The table below lists the lattice parameter b and maximum atomic spin moment of 7 crystals of space group Pmn2_1 that contain germanium, calculated with PBE+U in VASP.

```json
[
  {"crystal": "Li2CrGeO5", "b (Å)": 4.55, "max. spin moment of an atom (μB)": 2.10},
  {"crystal": "SrCo2Ge2O7", "b (Å)": 5.16, "max. spin moment of an atom (μB)": 2.68},
  {"crystal": "Li2VGeO4", "b (Å)": 5.37, "max. spin moment of an atom (μB)": 2.70},
  {"crystal": "Na2FeGeO4", "b (Å)": 6.19, "max. spin moment of an atom (μB)": 3.71},
  {"crystal": "Fe3GeO5", "b (Å)": 4.73, "max. spin moment of an atom (μB)": 3.73},
  {"crystal": "EuMn2Fe2Ge2", "b (Å)": 7.03, "max. spin moment of an atom (μB)": 6.68},
  {"crystal": "Eu2Ge5N8", "b (Å)": 7.08, "max. spin moment of an atom (μB)": 6.74}
]
```

In most cases a crystal with a larger lattice parameter b than another also has a larger maximum atomic spin moment. One pair that goes against it is Li2VGeO4 (lattice parameter b 5.37 Å, maximum atomic spin moment 2.70 μB) and Fe3GeO5 (lattice parameter b 4.73 Å, maximum atomic spin moment 3.73 μB). Li2VGeO4 has the larger lattice parameter b, yet its maximum atomic spin moment is smaller. Start with the extremes: the lattice parameter b is largest for Eu2Ge5N8, at 7.08 Å, and smallest for Li2CrGeO5, at 4.55 Å.

Whether all of these crystals can be made is beyond what such calculations show, and some are only known on paper.